Calculated maximum gap near the Fermi level, distance to the site's neighbours and change in volume per atom: point defects in crystals that contain oxygen

Calculated maximum gap near the Fermi level, distance to the site's neighbours and change in volume per atom are given here for 16 point defects in crystals that contain oxygen. The method is PBEsol, and the program is VASP 6.6.1.

```
crystal	crystal structure	defect	max. gap near the Fermi level (eV)	mean distance to neighbours (Å)	change in volume (%)
BaZr2PbO6	Pmm2	16.7% F	2.2	2.154	1.194
HfSiO4	F-43m	Ga-doped, cell of 24 atoms	4.7	1.811	4.074
SiGeO4	Cmmm	Ga-doped, +1% biaxial strain in the (001) plane, cell of 24 atoms	2.8	1.940	1.962
SiGeSn2O8	I-4	6.25% Cl	0.8	2.391	9.129
MgZn3O4	P3m1	Cd-doped, cell of 32 atoms	0.9	2.154	2.055
Sn2SeO3	R-3m	P-doped, cell of 24 atoms	0.9	2.547	0.476
NbPO5	P4/nmm	Zr-doped, cell of 28 atoms	3.0	2.036	1.837
Zn3SO6	R3	Cu-doped, cell of 40 atoms	0.9	2.102	-0.066
HgSO4	Pmn2_1	25% In	2.0	2.148	2.990
ZnO	wurtzite	Sc-doped, cell of 36 atoms	0.8	1.992	1.704
NaLiTa2O6	R3	Mo-doped, cell of 40 atoms	2.3	1.944	-0.392
Na2WSnO6	R-3	Mo-doped, cell of 40 atoms	2.5	1.909	-0.127
SnSiO4	Cmmm	In-doped, +1% biaxial strain in the (001) plane, cell of 24 atoms	2.1	2.104	0.305
MgZnO2	P3m1	5.56% F	1.1	2.169	1.777
SiO2	C2	N-doped, cell of 24 atoms	4.1	1.704	1.325
CaIn2O4	spinel	Sc-doped, cell of 28 atoms	2.0	2.035	-0.543
```

In most pairs of crystals, the one with the larger distance to the site's neighbours has the smaller maximum gap near the Fermi level. Compare BaZr2PbO6 with 16.7% F with Sc-doped ZnO. The distance to the site's neighbours of BaZr2PbO6 with 16.7% F is larger: 2.154 Å against 1.992 Å. The maximum gap near the Fermi level of BaZr2PbO6 with 16.7% F is larger: 2.2 eV against 0.8 eV. At 2.547 Å, P-doped Sn2SeO3 has the largest distance to the site's neighbours in the table. At the other end stands N-doped SiO2, with 1.704 Å.